### Volume per atom and maximum zone-centre phonon frequency without LO shift for a set of crystals of four elements

For 14 crystals of four elements, we calculated the volume per atom and maximum zone-centre phonon frequency without LO shift with MACE-MPA-0 as implemented in MACE.

```
crystal      structure  volume per atom (Å³)  max. phonon at Γ, no LO shift (cm⁻¹)
BaZrAg2Te4        Cmm2                35.962                                 219.3
Pb4TeSeS2        I-4m2                30.238                                 185.0
Be3CdTe3Se        Pmm2                24.470                                 517.4
YGeSbS4          I-4m2                23.666                                 240.6
MgZn4CdS6           C2                21.565                                 330.8
Hf2CoRu3Si4       C222                15.182                                 477.9
NaAgGeO3          Pmm2                14.930                                 800.9
PdPt3Ir2Si3       Amm2                14.479                                 419.9
YSc4BN6           P3m1                13.886                                1081.6
Ba2TaAlO6        Fm-3m                13.033                                 742.2
HfNbCr2N2         P4mm                11.608                                 493.7
HfTa2Nb2N5        I4mm                11.156                                 575.9
Li2BiPO6            R3                10.781                                 656.9
ZnAlNi6C2       P4/mmm                10.632                                 597.9
```

Crystals with a larger volume per atom tend to have a lower maximum zone-centre phonon frequency without LO shift. The tendency does not hold for NaAgGeO3 and HfNbCr2N2. Although NaAgGeO3 has a larger volume per atom, 14.930 Å³ compared with 11.608 Å³, its maximum zone-centre phonon frequency without LO shift of 800.9 cm⁻¹ is higher than the 493.7 cm⁻¹ of HfNbCr2N2. The largest volume per atom in the table belongs to BaZrAg2Te4, at 35.962 Å³, and the smallest volume per atom to ZnAlNi6C2, at 10.632 Å³.